This table gives calculated values of band gaps for 8 crystals that contain cadmium. The calculations were done with HSE06@PBE in GPAW. Before these calculations, the crystal structures were relaxed with a different method, r2SCAN+D3(BJ). The mean atomic mass is fixed by the formula alone, so it does not depend on the calculations.

| crystal | mean atomic mass (u) | band gap (eV) |
|---|---|---|
| Zn3CdCl8 (R-3m) | 49 | 5.35 |
| ZnCdSn2O4 (Imm2) | 60 | 1.30 |
| Cd2I3Cl (R-3m) | 107 | 2.79 |
| CdPSe3 (R-3) | 76 | 2.05 |
| CdI2 (P6_3mc) | 122 | 3.05 |
| Cd2AsPSe6 (R3) | 80 | 1.88 |
| Cd3Br4Cl2 (P-1) | 81 | 3.98 |
| CdCl2 (R-3m) | 61 | 4.81 |

The band gap ranges from 1.30 eV for ZnCdSn2O4 up to 5.35 eV for Zn3CdCl8. There is no clear link between the band gap and the mean atomic mass among these crystals. The mean band gap is 4.23 eV for the 4 crystals that contain chlorine, and 2.07 eV for those that do not.